## Exercise: defect formation energy and gap between filled and empty levels for a set of point defects in crystals that contain aluminium

The table below lists the defect formation energy and gap between filled and empty levels of 7 point defects in crystals that contain aluminium, all calculated with PBE in Quantum ESPRESSO.

```
crystal      crystal structure                                             defect  defect formation energy (eV)  gap between filled and empty levels (eV)
AlGaSbAs                  Pmm2                Ga-on-Al antisite, cell of 32 atoms                         0.139                                      0.12
AlH3S3              P2_12_12_1          S vacancy (site 1 of 3), cell of 27 atoms                         1.401                                      2.80
Al5Ga3Sb4P4                R3m         Ga vacancy (site 2 of 3), cell of 47 atoms                         1.658                                      0.00
AlIn2N3                   P3m1  In-on-Al antisite (site 1 of 2), cell of 36 atoms                         2.088                                      0.25
AlGaIn2As4               P-42m                  Ga interstitial, cell of 33 atoms                         2.324                                      0.00
Al2Ga3P5                   R3m                  Ga interstitial, cell of 31 atoms                         3.575                                      0.00
Al2AsP                    P3m1                       As vacancy, cell of 35 atoms                         3.870                                      0.00
```

The defect formation energy is highest for the As vacancy in Al2AsP (3.870 eV) and lowest for the Ga-on-Al antisite in AlGaSbAs (0.139 eV). Crystals with a higher defect formation energy tend, on the whole, to have a smaller gap between filled and empty levels. This does not hold for every pair. Although the defect formation energy of the S vacancy in AlH3S3 (1.401 eV) is higher than that of the Ga-on-Al antisite in AlGaSbAs (0.139 eV), the gap between filled and empty levels of the S vacancy in AlH3S3 is larger: 2.80 eV against 0.12 eV. Splitting the table, the mean defect formation energy is 3.034 eV for the 3 crystals that contain phosphorus and 1.488 eV for the remaining ones.

All defects are taken as neutral, with energies referred to atoms exchanged with the pure elements.